Listed here are 10 films that contain palladium together with their surface energy, work function and mean nearest-neighbour distance, each obtained from an r2SCAN calculation in VASP.

| crystal | crystal structure | film | surface energy (J/m²) | work function (eV) | mean nearest-neighbour distance (Å) |
|---|---|---|---|---|---|
| In2Pd(010) | I4/mmm | 5.5 Å | 0.74 | 4.26 | 2.865 |
| PdTe(10-10) | NiAs type | 10.8 Å | 0.46 | 4.90 | 2.759 |
| In3Pd2(11-20) | P-3m1 | 9.1 Å | 0.92 | 4.40 | 2.733 |
| Ag2PdSn(100) | Pmmn | 4.7 Å | 0.82 | 4.28 | 2.713 |
| CaPd2As2(100) | I4/mmm | 8.6 Å | 0.88 | 4.14 | 2.579 |
| TiPdGe(10-10) | P-62m | 13.2 Å | 1.70 | 4.39 | 2.547 |
| PdGe(010) | Pnma | 3.5 Å | 1.01 | 4.93 | 2.517 |
| Ti2PdPtSi2(100) | Pmn2_1 | 7.6 Å | 2.37 | 4.56 | 2.453 |
| Pd2SiGe(010) | Pmc2_1 | 18.5 Å | 1.63 | 4.34 | 2.451 |
| PdPtSi2(010) | Pmn2_1 | 16.6 Å | 1.67 | 4.95 | 2.413 |

Sorting the table by mean nearest-neighbour distance shows the surface energy changing in the opposite direction in most cases, if not in all. Among the crystals that break the pattern are TiPdGe(10-10) and Pd2SiGe(010), where a larger mean nearest-neighbour distance for TiPdGe(10-10) (2.547 Å against 2.451 Å) goes with a higher surface energy (1.70 J/m² against 1.63 J/m²). Ti2PdPtSi2(100) and PdPtSi2(010) likewise run against the tendency, since Ti2PdPtSi2(100) combines the larger mean nearest-neighbour distance of the two, 2.453 Å versus 2.413 Å, with a surface energy of 2.37 J/m² that is higher than the 1.67 J/m² found for PdPtSi2(010). No crystal here exceeds Ti2PdPtSi2(100) in surface energy, and none falls below PdTe(10-10), whose value of 0.46 J/m² compares with 2.37 J/m² for Ti2PdPtSi2(100). The 3 crystals that contain silicon have a mean surface energy of 1.89 J/m², while the remaining ones average 0.93 J/m².